Mean nearest-neighbour distance and maximum atomic spin moment of crystals of two elements

Each of the 13 crystals of two elements below appears with its mean nearest-neighbour distance and maximum atomic spin moment. The values come from calculations with PBE in VASP.

```
crystal,structure,mean nearest-neighbour distance (Å),max. spin moment of an atom (μB)
FeN,rock salt,2.03,2.100
VPt3,Cu3Au type,2.77,1.457
HoAs,rock salt,2.91,3.660
Co2Si,antifluorite,2.28,0.226
FeF3,R-3c,1.96,4.223
Zn8Co5,I-43m,2.50,1.320
NiPd,P3m1,2.57,0.854
MnTe,R-3m,2.89,4.096
Co3Ag,P6_3/mmc,2.50,1.765
Ti3Nb,Fm-3m,2.83,0.639
TiCo2,P6_3/mmc,2.46,0.747
Co3W,P6_3/mmc,2.50,0.379
Co2Si5,P4/mmm,2.36,0.516
```

Knowing the maximum atomic spin moment of a crystal here tells little about its mean nearest-neighbour distance. Of the crystals in the table, 6 contain cobalt. Their mean maximum atomic spin moment is 0.826 μB, against 2.433 μB for the remainder. The maximum atomic spin moment ranges from 0.226 μB for Co2Si to 4.223 μB for FeF3.